## Calculated substitution energy, change in volume per atom and distance to the site's neighbours of magnesium-doped crystals that contain nitrogen

This table contains 15 magnesium-doped crystals that contain nitrogen. Their substitution energy, change in volume per atom and distance to the site's neighbours were computed in VASP 6.6.1 with PBEsol.

| crystal | crystal structure | defect | substitution energy (eV) | change in volume (%) | mean distance to neighbours (Å) |
|---|---|---|---|---|---|
| YScIn2N4 | Pmmm | Mg-doped, cell of 32 atoms | 2.786 | -2.01 | 2.3320 |
| YAlN2 | R-3m | Mg-doped, cell of 28 atoms | 2.157 | -2.34 | 2.2837 |
| Al2In2PN3 | Pmm2 | Mg-doped, cell of 32 atoms | 0.416 | 0.69 | 2.0975 |
| AlN | rock salt | Mg-doped, cell of 54 atoms | 2.164 | 0.69 | 2.0967 |
| Sc3GaInN5 | Cm | Mg-doped, cell of 30 atoms | 3.283 | -0.49 | 2.2450 |
| AlGaB2N4 | Cm | Mg-doped, cell of 32 atoms | 1.447 | 0.43 | 1.9382 |
| GaAl3N4 | Pm-3m | Mg-doped, cell of 32 atoms | -0.437 | 0.24 | 2.0875 |
| Sc3InN4 | Cmmm | Mg-doped, cell of 32 atoms | -1.229 | -1.05 | 2.2700 |
| Y2ScInN4 | I-4m2 | Mg-doped, cell of 32 atoms | -0.806 | -0.71 | 2.3423 |
| LiZnN | half-Heusler | Mg-doped, cell of 48 atoms | 1.253 | 2.56 | 2.1021 |
| AlBN2 | P3m1 | Mg-doped, −2% biaxial strain in the (0001) plane, cell of 32 atoms | 3.407 | 1.24 | 1.9205 |
| AlGa2N3 | I-4m2 | Mg-doped, cell of 30 atoms | 3.095 | 1.44 | 2.0500 |
| Sc5InN6 | P2/m | Mg-doped, cell of 24 atoms | 3.300 | -0.45 | 2.2783 |
| Al3Ga3PN5 | P3m1 | Mg-doped, cell of 36 atoms | 0.580 | 0.67 | 2.0937 |
| InN | wurtzite | Mg-doped, cell of 36 atoms | -0.122 | -0.92 | 2.1016 |

Crystals with a larger distance to the site's neighbours tend to have a smaller change in volume per atom. One exception is given by Mg-doped LiZnN, whose distance to the site's neighbours (2.1021 Å) is larger than that of Mg-doped AlGaB2N4 (1.9382 Å) while its change in volume per atom (2.56 %) is larger than that of Mg-doped AlGaB2N4 (0.43 %). The largest change in volume per atom in the table is found for Mg-doped LiZnN (2.56 %), the smallest for Mg-doped YAlN2 (-2.34 %). For the 3 entries that contain yttrium, the mean change in volume per atom comes to -1.69 %. The other entries give a mean of 0.42 %. A clear difference in change in volume per atom is found between Mg-doped GaAl3N4 (0.24 %) and Mg-doped LiZnN (2.56 %), despite a nearly identical distance to the site's neighbours of 2.0875 Å and 2.1021 Å. The energies listed are those of neutral defects, with the atoms added or removed taken from or given to the pure elements.